A table of crystals that contain strontium and their effective hole mass, effective electron mass and band gap

VASP was used to compute the effective hole mass, effective electron mass and band gap of 11 crystals that contain strontium with PBE. The table collects the results. One column needs no calculation. The mean atomic mass comes straight from the formula. Band gaps calculated with PBE are usually smaller than measured ones.

| crystal | structure | mean atomic mass (u) | hole mass (mₑ) | electron mass (mₑ) | band gap (eV) |
|---|---|---|---|---|---|
| K2SrSnCl6 | P4/mmm | 49.7 | 0.221 | 0.3 | 1.7 |
| SrMg2As2 | P-3m1 | 57.2 | 0.247 | 0.4 | 1.3 |
| Sr2InSbN4 | C2/m | 58.5 | 0.750 | 0.1 | 0.4 |
| SrCaBr4 | R-3m | 74.6 | 0.836 | 0.3 | 4.0 |
| SrO | rock salt | 51.8 | 0.845 | 0.5 | 3.3 |
| Sr2H2BrCl | P4mm | 48.8 | 0.864 | 0.6 | 4.1 |
| SrMgCl4 | P4/mmm | 42.3 | 0.999 | 0.4 | 3.1 |
| Sr4Hf3O10 | I4/mmm | 61.5 | 1.380 | 0.5 | 3.7 |
| SrZr2SnO6 | Pmm2 | 48.5 | 1.671 | 0.8 | 3.0 |
| Sr2CaMgF8 | I4/mmm | 32.6 | 2.286 | 0.6 | 6.1 |
| BaSrLi8B4O12 | Cmmm | 19.8 | 2.401 | 0.6 | 4.1 |

- At the top for band gap stands Sr2CaMgF8, with 6.1 eV. At the bottom stands Sr2InSbN4, with 0.4 eV.
- In most cases, the crystal with the larger band gap also has the larger effective hole mass.
- Not every crystal fits. SrCaBr4 has a larger band gap than SrZr2SnO6, 4.0 eV against 3.0 eV. Yet its effective hole mass is smaller, 0.836 mₑ against 1.671 mₑ.